# Band gap, effective hole mass and effective electron mass for a set of crystals that contain gallium

Here we list band gap, effective hole mass and effective electron mass for 7 crystals that contain gallium. The calculations used LAK and were run in VASP. The structures used here come from an earlier relaxation with PBE. The mean atomic mass is not a calculated result. It follows from the formula.

```
crystal             band gap (eV)  hole mass (mₑ)  electron mass (mₑ)  mean atomic mass (u)
Al4GaIn2Sb7 (Imm2)            0.9           0.148                 0.1                    90
AlGa4As5 (R3m)                1.3           0.158                 0.1                    68
Al2Ga3As5 (I-4m2)             1.6           0.198                 0.1                    64
Y4AlGa3N8 (Pm)                1.5           1.869                 0.3                    44
Al2Ga3P5 (I-4m2)              2.3           0.309                 0.3                    42
Al3Ga3AsP5 (Pmm2)             2.1           0.329                 0.4                    43
ScAlGa2O6 (Cm)                3.6           2.453                 0.4                    31
```

- Among these crystals, the effective hole mass of ScAlGa2O6 is largest, at 2.453 mₑ. The effective hole mass of Al4GaIn2Sb7 is smallest, at 0.148 mₑ.
- Sorting by effective electron mass roughly sorts by effective hole mass too. Crystals with a larger effective electron mass mostly have a larger effective hole mass.
- Compare Al3Ga3AsP5 and Y4AlGa3N8. Al3Ga3AsP5 has the larger effective electron mass, 0.4 mₑ against 0.3 mₑ. But its effective hole mass is smaller, 0.329 mₑ against 1.869 mₑ.
- The 3 crystals that contain arsenic have a mean effective hole mass of 0.228 mₑ. The others have a mean of 1.195 mₑ.